Here are 10 crystals of space group Cmmm with their volume per atom, density and formation energy, calculated with optB86b-vdW using VASP.

| crystal | volume per atom (Å³) | density (g/cm³) | formation energy (eV/atom) |
|---|---|---|---|
| Mg3ZnO4 | 9.5 | 4.400 | -2.613 |
| Ta2O5 | 14.0 | 7.496 | -3.015 |
| LaNi2Cu3 | 14.8 | 8.334 | -0.247 |
| LaNiCu4 | 15.2 | 8.228 | -0.201 |
| Hf2TaN | 16.1 | 14.253 | -0.865 |
| ZnAl | 16.4 | 4.690 | 0.075 |
| Ta2S5 | 24.3 | 5.100 | -0.751 |
| GaIn3 | 24.6 | 6.990 | 0.016 |
| In3Pb | 27.7 | 8.263 | -0.002 |
| Ta2Se5 | 28.2 | 6.373 | -0.328 |

The highest density belongs to Hf2TaN (14.253 g/cm³), while Mg3ZnO4 has the lowest (4.400 g/cm³). As far as this table goes, knowing the formation energy tells you little about the density.